The table below lists the effective electron mass and lattice parameter b of 7 crystals of space group P1 that contain sulfur, all calculated with LDA in CP2K 2026.2.

```
crystal         electron mass (mₑ)  b (Å)
SnSeS                         0.28   6.44
GeSeS                         0.46   6.10
GaAg2BSeS3                    0.18   5.63
GaAg2BSe3S                    0.13   5.77
Al3Ga5Te2Se2S4                0.74   6.83
AlGa3TeSeS2                   0.34   6.79
Al3GaTeSeS2                   0.42   6.79
```

Looking down the lattice parameter b column, the largest value belongs to Al3Ga5Te2Se2S4 (6.83 Å) and the smallest to GaAg2BSeS3 (5.63 Å). As a rule of thumb, the lattice parameter b tends to be larger where the effective electron mass is larger. There are exceptions. Not all crystals follow this pattern. The effective electron mass is larger for GeSeS (0.46 mₑ) than for AlGa3TeSeS2 (0.34 mₑ), whereas the lattice parameter b of GeSeS (6.10 Å) is smaller than that of AlGa3TeSeS2 (6.79 Å). Taking the 3 crystals that contain tellurium on their own, their lattice parameter b averages 6.80 Å. For the remaining crystals the mean is 5.98 Å.